**Table of volume per atom, Debye temperature and Young's modulus for crystals of space group Cmmm**

For 16 crystals of space group Cmmm, the table gives the volume per atom, Debye temperature and Young's modulus as calculated with PBEsol in VASP 6.6.1.

```json
[
  {"crystal": "HfSiGe2O8", "volume per atom (Å³)": 9.748, "elastic Debye temperature (K)": 685, "Young's modulus (GPa)": 336.48},
  {"crystal": "TiGeO4", "volume per atom (Å³)": 9.928, "elastic Debye temperature (K)": 750, "Young's modulus (GPa)": 309.67},
  {"crystal": "HfGeO4", "volume per atom (Å³)": 10.924, "elastic Debye temperature (K)": 570, "Young's modulus (GPa)": 297.06},
  {"crystal": "NbMnO4", "volume per atom (Å³)": 11.099, "elastic Debye temperature (K)": 565, "Young's modulus (GPa)": 194.42},
  {"crystal": "ZrGeO4", "volume per atom (Å³)": 11.134, "elastic Debye temperature (K)": 647, "Young's modulus (GPa)": 276.28},
  {"crystal": "TiSnO4", "volume per atom (Å³)": 11.292, "elastic Debye temperature (K)": 621, "Young's modulus (GPa)": 257.29},
  {"crystal": "Al2CoNi", "volume per atom (Å³)": 11.507, "elastic Debye temperature (K)": 521, "Young's modulus (GPa)": 202.82},
  {"crystal": "Sc3InN4", "volume per atom (Å³)": 11.550, "elastic Debye temperature (K)": 727, "Young's modulus (GPa)": 335.18},
  {"crystal": "Ti8CN3", "volume per atom (Å³)": 12.234, "elastic Debye temperature (K)": 736, "Young's modulus (GPa)": 324.90},
  {"crystal": "Al3Ni2Ru", "volume per atom (Å³)": 12.258, "elastic Debye temperature (K)": 492, "Young's modulus (GPa)": 205.97},
  {"crystal": "Al3PtRu2", "volume per atom (Å³)": 13.395, "elastic Debye temperature (K)": 491, "Young's modulus (GPa)": 310.02},
  {"crystal": "NbWSi4", "volume per atom (Å³)": 13.879, "elastic Debye temperature (K)": 634, "Young's modulus (GPa)": 395.97},
  {"crystal": "VMo", "volume per atom (Å³)": 14.122, "elastic Debye temperature (K)": 430, "Young's modulus (GPa)": 224.00},
  {"crystal": "ZnPd3", "volume per atom (Å³)": 14.198, "elastic Debye temperature (K)": 317, "Young's modulus (GPa)": 159.91},
  {"crystal": "TaSi", "volume per atom (Å³)": 15.391, "elastic Debye temperature (K)": 383, "Young's modulus (GPa)": 238.48},
  {"crystal": "TiNb", "volume per atom (Å³)": 16.874, "elastic Debye temperature (K)": 306, "Young's modulus (GPa)": 104.57}
]
```

The Young's modulus ranges from 104.57 GPa for TiNb to 395.97 GPa for NbWSi4. A higher Debye temperature mostly goes with a higher Young's modulus. Compared with NbWSi4, TiGeO4 has the higher Debye temperature (750 K against 634 K), yet its Young's modulus is lower, at 309.67 GPa against 395.97 GPa. Crystals that contain silicon (3 in the table) average 323.64 GPa in Young's modulus, the others 246.31 GPa. For TiGeO4 309.67 GPa, ZrGeO4 276.28 GPa, HfGeO4 297.06 GPa, where only one element changes down a group, the Young's modulus rises at some steps and falls at others.